Each row of the table is one of 6 films that contain niobium, and the columns give the work function, mean nearest-neighbour distance and surface energy. All values come from calculations with PBEsol, run in VASP 6.6.1.

| crystal | crystal structure | film | work function (eV) | mean nearest-neighbour distance (Å) | surface energy (J/m²) |
|---|---|---|---|---|---|
| TaNbP2(010) | Cm | 5.0 Å | 4.6 | 2.4400 | 3.0 |
| Nb2WMo2(100) | C2/m | 13.0 Å | 3.8 | 2.6574 | 3.0 |
| TaNb(100) | P2_1/m | 5.6 Å | 3.9 | 2.6633 | 2.8 |
| NbPt2(001) | Immm | 8.5 Å | 5.3 | 2.7572 | 2.6 |
| HfNbC2(110) | P4/mmm | 4.5 Å | 3.3 | 2.1837 | 2.0 |
| NbSb2(110) | C2/m | 10.0 Å | 4.7 | 2.8153 | 1.3 |

In most cases, a crystal whose work function is larger also has a mean nearest-neighbour distance that is larger, although there are exceptions. Compare TaNbP2(010) with Nb2WMo2(100). Although TaNbP2(010) has the larger work function (4.6 eV, against 3.8 eV for Nb2WMo2(100)), its mean nearest-neighbour distance of 2.4400 Å is smaller than the 2.6574 Å of Nb2WMo2(100).